## Computed values for crystals of two elements: bulk modulus, mean nearest-neighbour distance and elastic constant C44

Using MS2 as implemented in VASP, the bulk modulus, mean nearest-neighbour distance and elastic constant C44 were computed for 11 crystals of two elements. The table summarizes these values.

```
crystal             bulk modulus (GPa)  mean nearest-neighbour distance (Å)  C44 (GPa)
TaN (rock salt)                  359.8                                 2.19       52.1
InSb (zinc blende)                42.7                                 2.82       23.3
ScAl (CsCl type)                  81.3                                 2.90      104.3
SnSb (rock salt)                  62.9                                 3.04       16.8
KI (CsCl type)                    14.4                                 3.72        3.9
RbI (CsCl type)                   13.1                                 3.84        5.2
GaN (rock salt)                  246.5                                 2.10      198.5
MgTe (wurtzite)                   38.0                                 2.80       11.5
SiPb (zinc blende)                48.4                                 2.70       33.0
InN (rock salt)                  167.1                                 2.32      115.9
CsI (CsCl type)                   11.6                                 3.99        6.0
```

- The elastic constant C44 ranges from 3.9 GPa for KI to 198.5 GPa for GaN.
- As a rule, though not without exceptions, the crystals whose elastic constant C44 is higher are also those whose bulk modulus is higher.
- A case that does not fit is that of InN and TaN. The elastic constant C44 is 115.9 GPa for InN and 52.1 GPa for TaN, and the bulk modulus is 167.1 GPa and 359.8 GPa, so the crystal with the higher elastic constant C44 here has the lower bulk modulus.
- Averaged over the 3 crystals that contain nitrogen, the elastic constant C44 is 122.2 GPa. For the remaining crystals the mean is 25.5 GPa.